## Crystals of space group P3m1, band gaps

Calculated band gaps for 14 crystals of space group P3m1 (RPBE, PySCF). Structures were relaxed beforehand with PBEsol. The mean atomic mass is not a calculated result but follows from the formula.

```
crystal    band gap (eV)  mean atomic mass (u)
LaGd2YO6           3.958                 63.83
GaAlN2             2.861                 31.18
Al3SbAs2           0.739                 58.76
YGaIn2N4           0.578                 55.54
YScAlN3            0.357                 33.81
AlGaIn2N4          0.327                 47.80
SiGe5              0.321                 65.21
GaIn2BN4           0.280                 45.78
GaInAsN            0.000                 68.37
GaBSbAs            0.000                 69.30
Hf3Ta2             0.000                179.47
Hf3Nb2             0.000                144.26
CdHgTeS            0.000                118.16
TaC                0.000                 96.48
```

In crystals whose band gap is larger, the mean atomic mass is mostly lower. Against the trend, LaGd2YO6 has a mean atomic mass of 63.83 u, higher than the 33.81 u of YScAlN3, even though its band gap of 3.958 eV is larger than the 0.357 eV of YScAlN3. For the 3 entries that contain yttrium, the mean band gap comes to 1.631 eV, against 0.412 eV for the others. Not all of these crystals need be possible to make. The calculations do not settle that, and some exist only on paper.